# Films with (11-20) faces, calculated ionisation energy, surface energy, band gap and electron affinity

For 11 films with (11-20) faces, the ionisation energy, surface energy, band gap and electron affinity below were calculated with PBEsol using GPAW.

| crystal | crystal structure | film | ionisation energy (eV) | surface energy (J/m²) | band gap (eV) | electron affinity (eV) |
|---|---|---|---|---|---|---|
| Hf2CoAuSn2(11-20) | R3m | 4.4 Å | 4.20 | 1.74 | 0.2 | 4.1 |
| AlBP2(11-20) | P3m1 | 3.5 Å | 5.58 | 0.60 | 1.1 | 4.5 |
| Al2BAs3(11-20) | P3m1 | 9.5 Å | 5.02 | 0.60 | 0.5 | 4.5 |
| In3As2P(11-20) | P3m1 | 8.5 Å | 5.02 | 0.57 | 1.0 | 4.0 |
| ZrHgS3(11-20) | R-3c | 13.2 Å | 6.18 | 0.49 | 0.9 | 5.3 |
| MgZnS2(11-20) | R3m | 3.9 Å | 6.42 | 0.47 | 3.1 | 3.3 |
| MgZn2Te3(11-20) | P3m1 | 6.5 Å | 5.38 | 0.35 | 1.7 | 3.7 |
| MgCdTe2(11-20) | R3m | 6.9 Å | 5.47 | 0.34 | 1.9 | 3.6 |
| Pb3SeS2(11-20) | P-3m1 | 4.2 Å | 4.83 | 0.26 | 1.6 | 3.2 |
| TlAgSe2(11-20) | R3m | 4.3 Å | 5.57 | 0.21 | 1.0 | 4.6 |
| Cs2NaBr3(11-20) | P-3m1 | 7.1 Å | 5.33 | 0.16 | 3.7 | 1.7 |

Band gap and surface energy tend to run opposite ways: a larger band gap mostly means a lower surface energy. Against this, MgZnS2(11-20) has a larger band gap than TlAgSe2(11-20) (3.1 eV against 1.0 eV) but a higher surface energy (0.47 J/m² against 0.21 J/m²). The surface energy is highest for Hf2CoAuSn2(11-20) and lowest for Cs2NaBr3(11-20), at 1.74 J/m² and 0.16 J/m².